## Crystals of space group R-3m and their calculated formation energy, elastic constant C12 and elastic constant C13

This table holds calculated values of the formation energy, elastic constant C12 and elastic constant C13 for 9 crystals of space group R-3m, obtained with PET-OMat-S in UPET.

| crystal | formation energy (eV/atom) | C12 (GPa) | C13 (GPa) |
|---|---|---|---|
| CaAs2C | 0.205 | 19.87 | 21.51 |
| MnGa2Pt4Re | -0.150 | 188.23 | 136.76 |
| Ta7Ni6 | -0.271 | 141.65 | 133.47 |
| Ni2Cu2Ir | 0.040 | 134.25 | 112.73 |
| CoNiTe2 | 0.063 | 60.48 | 83.87 |
| Ba2PBr | -1.636 | 14.93 | 15.33 |
| Zn6AsP3 | -0.006 | 50.68 | 48.76 |
| AlNi2PtIr4 | -0.060 | 219.72 | 150.22 |
| CoPtSi2Ge2 | -0.318 | 100.15 | 110.96 |

We find no clear connection between the formation energy and the elastic constant C13 of these crystals. CaAs2C has the highest formation energy in the table, 0.205 eV/atom, and Ba2PBr has the lowest, -1.636 eV/atom.